Crystals of space group R-3c, calculated maximum atomic spin moments

For 8 crystals of space group R-3c, the table gives the maximum atomic spin moments, as calculated with LDA in SIESTA 5.4.2. The geometries used here come from a relaxation with PBEsol. Mean atomic mass: taken from the formula, not from the calculations.

\begin{tabular}{lrr}
\hline
crystal & mean atomic mass (u) & max. spin moment of an atom (μB) \\
\hline
Sr3LiIrO6 & 50.73 & 0.6 \\
NaSr3IrO6 & 52.19 & 0.7 \\
Fe2O3 & 31.94 & 0.9 \\
Mn2O3 & 31.57 & 1.9 \\
CoCO3 & 23.79 & 2.5 \\
CrBO3 & 22.16 & 2.7 \\
FeCO3 & 23.17 & 3.6 \\
FeBO3 & 22.93 & 3.8 \\
\hline
\end{tabular}

Crystals with a higher mean atomic mass mostly have a smaller maximum atomic spin moment. This does not hold for NaSr3IrO6 and Sr3LiIrO6. The mean atomic mass of NaSr3IrO6, 52.19 u, exceeds the 50.73 u of Sr3LiIrO6, but the maximum atomic spin moment of NaSr3IrO6 is larger: 0.7 μB against 0.6 μB. Of the crystals, 3 contain iron. Their mean maximum atomic spin moment is 2.8 μB, against 1.7 μB for the others.